# Calculated density and volume per atom of crystals that contain hafnium

Using MACE with MACE-MPA-0, the density and volume per atom were calculated for 9 crystals that contain hafnium, and the table below gives the values.

```json
[
  {"crystal": "HfMo3N4 (P2/m)", "density (g/cm³)": 10.243, "volume per atom (Å³)": 10.59},
  {"crystal": "ZrHf2TiO8 (I-42m)", "density (g/cm³)": 7.695, "volume per atom (Å³)": 11.22},
  {"crystal": "HfTaC2 (P4/nmm)", "density (g/cm³)": 13.520, "volume per atom (Å³)": 11.77},
  {"crystal": "Zr2Hf3N5 (I4/mmm)", "density (g/cm³)": 11.000, "volume per atom (Å³)": 11.90},
  {"crystal": "Ca3HfTi2O9 (P-3m1)", "density (g/cm³)": 4.753, "volume per atom (Å³)": 12.54},
  {"crystal": "Mg2HfSn2O8 (C2/m)", "density (g/cm³)": 5.817, "volume per atom (Å³)": 13.01},
  {"crystal": "RbHf2GaO6 (P4/mmm)", "density (g/cm³)": 6.805, "volume per atom (Å³)": 14.84},
  {"crystal": "EuHfSO2 (P4/mmm)", "density (g/cm³)": 7.569, "volume per atom (Å³)": 17.31},
  {"crystal": "Hf5As4C (R-3m)", "density (g/cm³)": 11.050, "volume per atom (Å³)": 18.10}
]
```

Here, density and volume per atom vary without any clear connection between them. In terms of atomic quantities, the density equals the mean atomic mass divided by the volume per atom. A factor of 1.6605 turns u per Å³ into g/cm³. With 13.520 g/cm³, HfTaC2 shows the highest density of the set, whereas Ca3HfTi2O9, at 4.753 g/cm³, shows the lowest density.